Calculated values of elastic constant C13, elastic constant C12, elastic constant C33 and elastic constant C11 for 9 crystals of space group R-3m are collected in the table. The calculations used PET-MAD-S 1.6 in UPET 0.3.1.

```json
[
  {"crystal": "Li4BrN", "C13 (GPa)": 13.1, "C12 (GPa)": 24, "C33 (GPa)": 78, "C11 (GPa)": 84},
  {"crystal": "SrPbF4", "C13 (GPa)": 54.8, "C12 (GPa)": 54, "C33 (GPa)": 111, "C11 (GPa)": 115},
  {"crystal": "AlGaAu", "C13 (GPa)": 69.4, "C12 (GPa)": 79, "C33 (GPa)": 148, "C11 (GPa)": 141},
  {"crystal": "TiTaSi2", "C13 (GPa)": 124.3, "C12 (GPa)": 79, "C33 (GPa)": 167, "C11 (GPa)": 215},
  {"crystal": "V3BiSb", "C13 (GPa)": 54.9, "C12 (GPa)": 104, "C33 (GPa)": 177, "C11 (GPa)": 193},
  {"crystal": "HfZn2AuPd4", "C13 (GPa)": 95.6, "C12 (GPa)": 133, "C33 (GPa)": 198, "C11 (GPa)": 186},
  {"crystal": "Y5Al2N7", "C13 (GPa)": 80.4, "C12 (GPa)": 135, "C33 (GPa)": 367, "C11 (GPa)": 289},
  {"crystal": "Hf5C2N3", "C13 (GPa)": 134.3, "C12 (GPa)": 108, "C33 (GPa)": 382, "C11 (GPa)": 419},
  {"crystal": "GaIn4N5", "C13 (GPa)": 98.4, "C12 (GPa)": 158, "C33 (GPa)": 391, "C11 (GPa)": 330}
]
```

- On the whole, the crystals with a higher elastic constant C11 are also those with a higher elastic constant C33, with some exceptions.
- Compare TiTaSi2 with HfZn2AuPd4: TiTaSi2 has the higher elastic constant C11, 215 GPa against 186 GPa, and still its elastic constant C33 (167 GPa) is lower than that of HfZn2AuPd4 (198 GPa).
- The 4 crystals that contain nitrogen have a mean elastic constant C11 of 280 GPa, the others one of 170 GPa.